Point defects in crystals that contain oxygen: maximum atomic spin moment and maximum gap near the Fermi level

The table below lists the maximum atomic spin moment and maximum gap near the Fermi level of 14 point defects in crystals that contain oxygen, calculated with r2SCANh in the unnamed code. All calculations used structures previously relaxed at the PBEsol level.

| crystal | crystal structure | defect | max. spin moment of an atom (μB) | max. gap near the Fermi level (eV) |
|---|---|---|---|---|
| ScAlBi2O6 | R3 | Al vacancy, cell of 39 atoms | 0.06 | 2.5 |
| Zr3Ti2Pb5O15 | Cm | Al-doped, cell of 25 atoms | 0.10 | 1.6 |
| GaIn3O6 | R3 | F interstitial, cell of 41 atoms | 0.14 | 2.3 |
| HfTiO4 | F-43m | Ga-doped, cell of 24 atoms | 0.14 | 5.3 |
| Al3GaO6 | Cm | Zn-doped, cell of 30 atoms | 0.19 | 4.9 |
| AlPO4 | I-4 | Ge-doped, cell of 30 atoms | 0.19 | 3.7 |
| Mg3Zn2O5 | R-3m | Zn vacancy, cell of 39 atoms | 0.23 | 4.2 |
| TiSiO4 | C2 | B-doped, cell of 36 atoms | 0.24 | 4.3 |
| Na3VO4 | I-42m | Mo-doped, cell of 32 atoms | 0.38 | 3.5 |
| MgZnO2 | R-3m | N-doped, cell of 28 atoms | 0.45 | 3.1 |
| TaNbO5 | P2/m | P-doped, cell of 28 atoms | 0.46 | 2.1 |
| Bi2SeO2 | I4/mmm | P-doped, cell of 25 atoms | 0.50 | 0.5 |
| ZrTiO4 | Pmc2_1 | Ti interstitial, cell of 25 atoms | 0.66 | 2.8 |
| Li2MnO3 | C2/m | O vacancy (site 2 of 2), cell of 35 atoms | 3.03 | 2.8 |

Sorting the entries by maximum atomic spin moment did not bring any order into the maximum gap near the Fermi level. The maximum gap near the Fermi level was largest for Ga-doped HfTiO4 (5.3 eV) and smallest for P-doped Bi2SeO2 (0.5 eV).